What follows are calculated maximum zone-centre phonon frequency without LO shift and minimum optical phonon frequency for 7 crystals of space group P1. I did the calculations in MACE at the MACE-MPA-0+D3(BJ) level. Unlike the other columns, the mean atomic mass needs no calculation. The formula determines it.

| crystal | max. phonon at Γ, no LO shift (cm⁻¹) | mean atomic mass (u) | min. optical phonon at Γ (cm⁻¹) |
|---|---|---|---|
| P8TeSe11 | 292.21 | 62 | 20.1 |
| P8Se11O | 558.55 | 57 | 21.8 |
| AlIn2Se3 | 320.10 | 82 | 41.4 |
| Mg3ZnSi4As8 | 391.73 | 53 | 57.9 |
| SbAsP2 | 275.32 | 65 | 78.3 |
| Zr3HfO8 | 707.61 | 48 | 93.3 |
| SiGe3N4O2 | 931.03 | 33 | 141.5 |

I see a general trend: a higher maximum zone-centre phonon frequency without LO shift usually comes with a lower mean atomic mass. One case that goes against this is P8Se11O and Mg3ZnSi4As8: P8Se11O has the higher maximum zone-centre phonon frequency without LO shift of the two (558.55 cm⁻¹ against 391.73 cm⁻¹), yet its mean atomic mass of 57 u is higher than the 53 u of Mg3ZnSi4As8. SiGe3N4O2 comes out on top in maximum zone-centre phonon frequency without LO shift at 931.03 cm⁻¹, while SbAsP2 sits at the bottom with 275.32 cm⁻¹.